# Calculated formation energy, band gap and volume per atom of crystals of space group Pnma that contain phosphorus

We calculated the formation energy, band gap and volume per atom of 16 crystals of space group Pnma that contain phosphorus. The method was r2SCAN. The calculations ran in VASP.

| crystal | formation energy (eV/atom) | band gap (eV) | volume per atom (Å³) |
|---|---|---|---|
| AlPO4 | -2.8625 | 6.56 | 9.840 |
| Li3PO4 | -2.6506 | 6.79 | 9.697 |
| K2PO3F | -2.6436 | 5.35 | 16.085 |
| Cs2PO3F | -2.6408 | 5.29 | 20.886 |
| LiVPO5 | -2.6354 | 0.83 | 10.399 |
| CsKPO3F | -2.6323 | 5.48 | 18.251 |
| GaPO4 | -2.3250 | 4.62 | 10.549 |
| InPO4 | -2.2927 | 3.74 | 12.435 |
| FePO4 | -2.1260 | 0.87 | 11.017 |
| MoP | -0.6024 | 0.00 | 14.541 |
| CoP | -0.5240 | 0.00 | 11.232 |
| WP | -0.3811 | 0.00 | 14.556 |
| AlSiP3 | -0.3786 | 0.53 | 17.733 |
| CoWP | -0.3739 | 0.00 | 11.963 |
| CuPSe | -0.1889 | 0.00 | 19.323 |
| AgPSe | -0.0814 | 0.00 | 22.715 |

Compare the band gap with the formation energy. Where the band gap is larger, the formation energy tends to be lower. The tendency does not hold for AlSiP3 and MoP. The band gap of AlSiP3 is 0.53 eV, that of MoP is 0.00 eV. The formation energy of AlSiP3 is -0.3786 eV/atom, that of MoP is -0.6024 eV/atom, so it is higher for AlSiP3. Compare CsKPO3F with Cs2PO3F. The band gap is 5.48 eV for CsKPO3F and 5.29 eV for Cs2PO3F. CsKPO3F thus has the larger band gap. Its formation energy is nevertheless higher, with -2.6323 eV/atom versus -2.6408 eV/atom. This is another exception. Averaged over the 9 crystals that contain oxygen, the band gap is 4.39 eV. Averaged over the others, it is 0.08 eV.